This table gives effective electron mass, volume per atom, minimum optical phonon frequency and minimum direct gap for 9 crystals that contain gallium. They were computed in the unnamed code at the r2SCAN level.

```
crystal	electron mass (mₑ)	volume per atom (Å³)	min. optical phonon at Γ (cm⁻¹)	minimum direct gap (eV)
Sc5GaN6 (P-6m2)	0.56	13.0	130	1.966
GaIn2Cu3O6 (C2/m)	0.49	12.7	61	0.820
YGa2N3 (Cmcm)	0.41	11.5	-293	1.200
LiMg2GaS4 (I-42m)	0.33	21.5	126	3.857
AlGa3In2N6 (P31m)	0.16	12.5	122	1.658
NaGa2AgTe4 (I-4)	0.14	32.4	27	1.185
Al2Ga2Sb3As (R3m)	0.13	27.5	40	0.693
Al3GaInAs5 (R3m)	0.10	23.9	42	0.944
AlGa2In3As6 (P3m1)	0.04	25.6	31	0.352
```

A larger volume per atom is, as a rule, accompanied by a smaller effective electron mass. Sc5GaN6 and YGa2N3 go against this tendency. The volume per atom of Sc5GaN6 is larger (13.0 Å³ against 11.5 Å³), yet its effective electron mass is larger: 0.56 mₑ against 0.41 mₑ.

Negative entries in the phonon table denote imaginary frequencies, which show that the structure is not stable in this form. The calculations do not settle which of these crystals can actually be made. Some of them exist only on paper.